**Point defects in crystals that contain oxygen: maximum atomic spin moment and gap between filled and empty levels**

The table below gives the maximum atomic spin moment and gap between filled and empty levels of 7 point defects in crystals that contain oxygen, calculated with HSEsol in VASP. Before these calculations, the crystal structures were relaxed with r2SCAN.

| crystal | crystal structure | defect | max. spin moment of an atom (μB) | gap between filled and empty levels (eV) |
|---|---|---|---|---|
| Sc3InO6 | Cm | 16.7% Zn | 0.249 | 0.523 |
| Ba2I2O | Ibam | P-doped, cell of 50 atoms | 0.322 | 1.411 |
| SrTiO3 | I4/mcm | Na-doped, cell of 40 atoms | 0.351 | 0.000 |
| K2BrClO6 | R3m | Cl vacancy, cell of 69 atoms | 0.378 | 3.380 |
| SiO2 | P6_322 | Sb-doped, cell of 36 atoms | 0.385 | 1.743 |
| K3TaNb2O9 | Cm | 11.1% N | 0.593 | 0.000 |
| ScInO3 | R-3 | Sc vacancy, cell of 39 atoms | 0.639 | 1.460 |

At 0.639 μB, the maximum atomic spin moment of the Sc vacancy in ScInO3 is the largest in the table. The maximum atomic spin moment of Sc3InO6 with 16.7% Zn, at 0.249 μB, is the smallest. No clear pattern links the maximum atomic spin moment to the gap between filled and empty levels in these data. Compare the Cl vacancy in K2BrClO6 and Sb-doped SiO2: the maximum atomic spin moment differs little (0.378 μB against 0.385 μB), while the gap between filled and empty levels differs markedly (3.380 eV against 1.743 eV).